Crystals that contain strontium: net spin moment per atom and degree of spin polarisation near the Fermi level

The net spin moment per atom and degree of spin polarisation near the Fermi level below are computed values. We got them with LDA in SIESTA, for 11 crystals that contain strontium. One thing to know: the crystal structures came from an earlier relaxation with PBEsol. One column doesn't come from the calculations: the mean atomic mass. You get that from the formula. These results say nothing about whether the crystals can be made. Some of them have only been proposed on paper.

| crystal | net moment per atom (μB) | mean atomic mass (u) | degree of spin polarisation (%) |
|---|---|---|---|
| Sr2ZrRuO6 (P4/mmm) | 0.00 | 46.35 | 1.4 |
| Sr2RuSnO6 (P4/mmm) | 0.05 | 49.10 | 7.7 |
| SrCaZrVO6 (Pmmm) | 0.09 | 36.59 | 78.9 |
| Sr2RuSnO6 (C2/m) | 0.20 | 49.10 | 95.0 |
| Sr2ZrRuO6 (I4/m) | 0.20 | 46.35 | 68.7 |
| Sr2HfRuO6 (I4/m) | 0.20 | 55.08 | 71.7 |
| SrCaZrCrO6 (Pmmm) | 0.20 | 36.69 | 100.0 |
| SrCoAsO2 (P4/mmm) | 0.35 | 50.69 | 49.7 |
| SrCaTaFeO6 (F-43m) | 0.42 | 46.05 | 2.5 |
| SrHfFe2O6 (R32) | 0.59 | 47.38 | 75.4 |
| Sr2Mn2O5 (P4/mmm) | 0.77 | 40.57 | 27.6 |

Sort by the mean atomic mass and look at the degree of spin polarisation near the Fermi level. It jumps around. No clear relation.